# Results for crystals of space group P2/m: Young's modulus, transverse speed of sound and mean nearest-neighbour distance

This table gives the Young's modulus, transverse speed of sound and mean nearest-neighbour distance of 7 crystals of space group P2/m. All values were calculated with MACE-MPA-0 using MACE 0.3.16.

```
crystal,Young's modulus (GPa),transverse speed of sound (km/s),mean nearest-neighbour distance (Å)
Li5PCl2,26.02,2.5,2.46
In2NiAg,80.32,1.9,2.70
Zr2HfNbO8,250.50,3.6,2.19
Cd2Sn4Se3S3,49.24,1.8,2.87
ZnSnPb2Te4,37.59,1.4,3.09
TiCr2MoN4,212.36,3.4,2.06
GeSn3O8,237.16,3.8,2.01
```

In this set, the mean nearest-neighbour distance is largest for ZnSnPb2Te4 and smallest for GeSn3O8. In general, the mean nearest-neighbour distance is smaller where the transverse speed of sound is higher, though not in every case. The tendency does not hold for Zr2HfNbO8 and TiCr2MoN4. The transverse speed of sound of Zr2HfNbO8 is higher (3.6 km/s, against 3.4 km/s for TiCr2MoN4). Its mean nearest-neighbour distance is larger (2.19 Å, against 2.06 Å).